This page collects 12 crystals of three elements together with their density and volume per atom, which we calculated with MACE-MPA-0 using MACE. Note on the columns: the mean atomic mass follows from the formula alone and does not depend on the calculations.

```
crystal    structure  density (g/cm³)  mean atomic mass (u)  volume per atom (Å³)
Co3Ni4Cu3       P3m1             8.94                    60                11.187
MgCdS2          P3m1             3.38                    50                24.693
TiRuP          P-62m             7.24                    60                13.753
MnNi6Pt5      P4/mmm            14.46                   115                13.234
GaAlN2         F-43m             4.64                    31                11.158
ZrTa3C4         Cmmm            12.23                    85                11.573
V3Al2N        P4_132             4.99                    37                12.239
MgZnO2          Ima2             4.11                    30                12.283
CaSb2O6        P-31m             5.04                    42                13.888
K2ZnO2          Immm             3.20                    35                18.198
DyZnTl      P6_3/mmc            10.49                   144                22.818
Al2CoNi2        Imm2             6.36                    46                12.024
```

Of all the crystals in the table, MgCdS2 has the largest volume per atom at 24.693 Å³, while GaAlN2 has the smallest at 11.158 Å³. Knowing the density of a crystal here does not tell you much about its volume per atom, since the two are not related in any obvious way.

To get the density, we divide the mean atomic mass by the volume per atom. If the mass is given in u and the volume in Å³, a factor of 1.6605 converts the result to g/cm³. Taken as a group, the 3 crystals that contain zinc have a mean volume per atom of 17.766 Å³, the others one of 13.750 Å³.